**Change in volume per atom, distance to the site's neighbours and density of states near the Fermi level of point defects in crystals that contain copper**

Here are 7 point defects in crystals that contain copper, with their change in volume per atom, distance to the site's neighbours and density of states near the Fermi level as calculated with r2SCAN+SOC using the unnamed code.

```
crystal,crystal structure,defect,change in volume (%),mean distance to neighbours (Å),DOS within 0.4 eV of the Fermi level (states/eV per atom)
Cu3Ag3Sn2,Pm,16.7% Ni,-3.5,2.8020,0.27
Cu3Pt,Cu3Au type,"Ni-doped, cell of 32 atoms",-1.2,2.5457,0.52
CuAu,P4/mmm,"Ag-doped, cell of 32 atoms",0.0,2.7458,0.27
SrCuO2,P4/mmm,"Ga-doped, cell of 32 atoms",0.8,1.9166,0.15
CaCuO2,P4/mmm,"Ga-doped, cell of 32 atoms",0.9,1.8929,0.15
Al2Cu,I4/mcm,25% Ir,2.4,2.5433,0.36
LaCuO3,R-3c,25% Cd,6.1,2.1422,0.26
```

As a rule, distance to the site's neighbours and density of states near the Fermi level rise together in this table. Cu3Ag3Sn2 with 16.7% Ni and Ni-doped Cu3Pt go against this tendency. Cu3Ag3Sn2 with 16.7% Ni has the larger distance to the site's neighbours (2.8020 Å against 2.5457 Å), yet its density of states near the Fermi level is lower than that of Ni-doped Cu3Pt: 0.27 states/eV per atom compared with 0.52 states/eV per atom. With a distance to the site's neighbours of 2.5457 Å against 2.5433 Å, Ni-doped Cu3Pt and Al2Cu with 25% Ir are close in that respect. Their densities of states near the Fermi level are not, at 0.52 states/eV per atom and 0.36 states/eV per atom.